Each of the 7 crystals of two elements below is given with its degree of spin polarisation near the Fermi level, Fermi velocity and maximum atomic spin moment. These were calculated with PBEsol in Elk 10.4.9. Before these calculations, all crystal structures had been relaxed with LDA.

```json
[
  {"crystal": "CrN (rock salt)", "degree of spin polarisation (%)": 30.80, "mean Fermi velocity (×10⁵ m/s)": 3.172, "max. spin moment of an atom (μB)": 1.4},
  {"crystal": "MnFe (CsCl type)", "degree of spin polarisation (%)": 54.42, "mean Fermi velocity (×10⁵ m/s)": 3.172, "max. spin moment of an atom (μB)": 1.6},
  {"crystal": "MnAl (CsCl type)", "degree of spin polarisation (%)": 82.87, "mean Fermi velocity (×10⁵ m/s)": 2.814, "max. spin moment of an atom (μB)": 1.7},
  {"crystal": "MnS (rock salt)", "degree of spin polarisation (%)": 26.58, "mean Fermi velocity (×10⁵ m/s)": 5.903, "max. spin moment of an atom (μB)": 3.5},
  {"crystal": "MnPt (CsCl type)", "degree of spin polarisation (%)": 37.90, "mean Fermi velocity (×10⁵ m/s)": 5.288, "max. spin moment of an atom (μB)": 3.7},
  {"crystal": "MnTe (rock salt)", "degree of spin polarisation (%)": 42.39, "mean Fermi velocity (×10⁵ m/s)": 5.282, "max. spin moment of an atom (μB)": 3.8},
  {"crystal": "MnSe (rock salt)", "degree of spin polarisation (%)": 29.11, "mean Fermi velocity (×10⁵ m/s)": 5.751, "max. spin moment of an atom (μB)": 3.9}
]
```

At 5.903 ×10⁵ m/s, the Fermi velocity of MnS is the highest here. The Fermi velocity of MnAl, 2.814 ×10⁵ m/s, is the lowest. Where the degree of spin polarisation near the Fermi level is higher, the Fermi velocity is mostly lower.

Compare MnTe and CrN. The degree of spin polarisation near the Fermi level is higher for MnTe (42.39 %) than for CrN (30.80 %). The Fermi velocity is higher for MnTe (5.282 ×10⁵ m/s) than for CrN (3.172 ×10⁵ m/s). The mean Fermi velocity is 5.027 ×10⁵ m/s for the 4 crystals that have the rock-salt structure and 3.758 ×10⁵ m/s for the rest. The Fermi velocity falls steadily in the series MnS 5.903 ×10⁵ m/s, MnSe 5.751 ×10⁵ m/s, MnTe 5.282 ×10⁵ m/s, in which one element moves down its group.